Crystals that contain palladium: Debye temperature, Poisson's ratio and elastic constant C12

For 8 crystals that contain palladium, the Debye temperature, Poisson's ratio and elastic constant C12 were calculated with HSE06 using the unnamed plane-wave code, and the results are collected in the table below. The mean atomic mass is determined by the formula and does not depend on the calculations.

| crystal | elastic Debye temperature (K) | mean atomic mass (u) | Poisson's ratio | C12 (GPa) |
|---|---|---|---|---|
| CuPd2Sn (P4/mmm) | 288.62 | 99 | 0.3506 | 117 |
| Pd3Se2 (R32) | 254.14 | 95 | 0.3372 | 92 |
| Y3Zn2Pd (P4/mmm) | 281.30 | 84 | 0.2795 | 51 |
| PdIrO2 (R-3m) | 350.34 | 83 | 0.3630 | 137 |
| SrCuPdGe2 (I-4m2) | 287.28 | 81 | 0.3014 | 31 |
| AlPd (CsCl type) | 379.50 | 67 | 0.3416 | 144 |
| Zr3Al3Cu2Pd (P-62m) | 437.56 | 65 | 0.2678 | 81 |
| Sr2ZrPdO6 (Fm-3m) | 574.01 | 47 | 0.2636 | 83 |

The Poisson's ratio ranges from 0.2636 for Sr2ZrPdO6 to 0.3630 for PdIrO2. If the crystals are compared in pairs, the one with the higher Poisson's ratio usually also has the higher elastic constant C12. The trend does not hold everywhere. Compare SrCuPdGe2 and Sr2ZrPdO6, with a Poisson's ratio of 0.3014 and 0.2636 respectively. Although SrCuPdGe2 has the higher Poisson's ratio, its elastic constant C12 of 31 GPa is lower than the 83 GPa found for Sr2ZrPdO6.